**Computed band gaps for crystals that contain oxygen**

The 13 crystals that contain oxygen in the table below were treated with LAK in VASP, and their calculated band gaps are listed. The geometries were taken from earlier relaxations performed with PBE. The column for mean atomic mass requires no calculation, since it is fixed by the formula of each crystal.

| crystal | band gap (eV) | mean atomic mass (u) |
|---|---|---|
| Ti3Pb3S2O2 (C2) | 0.000 | 86.1 |
| Ti2SnPb3O9 (P4/mmm) | 2.311 | 65.3 |
| La2MoN2O2 (P-6m2) | 0.000 | 62.0 |
| LuIn3O6 (Cm) | 2.244 | 61.5 |
| Ba2ZrSnO6 (Fm-3m) | 4.684 | 58.1 |
| InCu3O2 (Pmma) | 0.000 | 56.2 |
| LuNbO4 (Cmmm) | 2.768 | 55.3 |
| HfTiO4 (P-42_1m) | 2.739 | 48.4 |
| ZrAl2PbO6 (Imm2) | 2.917 | 44.8 |
| SrMgSO (R3m) | 3.239 | 40.0 |
| Ga2O3 (R-3c) | 3.333 | 37.5 |
| YAlO3 (R-3c) | 5.801 | 32.8 |
| TiGe2O6 (C2) | 4.618 | 32.1 |

In general, the mean atomic mass tends to be lower where the band gap is larger. The comparison of Ba2ZrSnO6 with ZrAl2PbO6 runs counter to this trend. Although Ba2ZrSnO6 has the larger band gap of the two (4.684 eV against 2.917 eV), its mean atomic mass is higher (58.1 u against 44.8 u). The band gap of Ba2ZrSnO6 (4.684 eV) is close to that of TiGe2O6 (4.618 eV), whereas their mean atomic masses differ appreciably (58.1 u and 32.1 u).